Calculated formation energy and minimum optical phonon frequency of crystals of space group Pmm2

Below are 6 crystals of space group Pmm2. For each, the formation energy and minimum optical phonon frequency were calculated. The calculations used MACE-MPA-0 in MACE.

| crystal | formation energy (eV/atom) | min. optical phonon at Γ (cm⁻¹) |
|---|---|---|
| Ba2CdGeO5 | −1.98 | −298 |
| LaSc6AlN8 | −1.64 | −226 |
| SnPbTeS | −0.38 | −57 |
| Zr3Co2Ni2Si5 | −0.50 | 59 |
| SiGe7 | 0.00 | 81 |
| NiCu2Pt | −0.06 | 96 |

Crystals with a higher minimum optical phonon frequency mostly have a higher formation energy as well. Zr3Co2Ni2Si5 and SnPbTeS break the tendency. With 59 cm⁻¹, the minimum optical phonon frequency of Zr3Co2Ni2Si5 is higher than the −57 cm⁻¹ of SnPbTeS. Its formation energy, −0.50 eV/atom, is lower than the −0.38 eV/atom of SnPbTeS. A negative entry in the phonon table marks an imaginary frequency. Such a mode means the structure is unstable in this form.